**Crystals of two elements: mean nearest-neighbour distance and Fermi velocity**

The mean nearest-neighbour distance and Fermi velocity of 7 crystals of two elements follow. They were calculated with the unnamed code, using PBEsol.

```
crystal,structure,mean nearest-neighbour distance (Å),mean Fermi velocity (×10⁵ m/s)
Zr2S,CdI2 type,2.5310,3.251
Fe3Pt,Cu3Au type,2.5970,3.179
ErSc,WC type,3.3191,0.730
ZrAg,Cmcm,2.8534,3.210
Cu3Ag,Cmmm,2.6156,9.837
SiC,WC type,2.0803,10.817
ScS,NiAs type,2.5945,3.740
```

There is a negative tendency. Where the mean nearest-neighbour distance is larger, the Fermi velocity is mostly lower. An exception: Cu3Ag has a larger mean nearest-neighbour distance than Zr2S (2.6156 Å against 2.5310 Å). Its Fermi velocity is higher all the same (9.837 ×10⁵ m/s against 3.251 ×10⁵ m/s).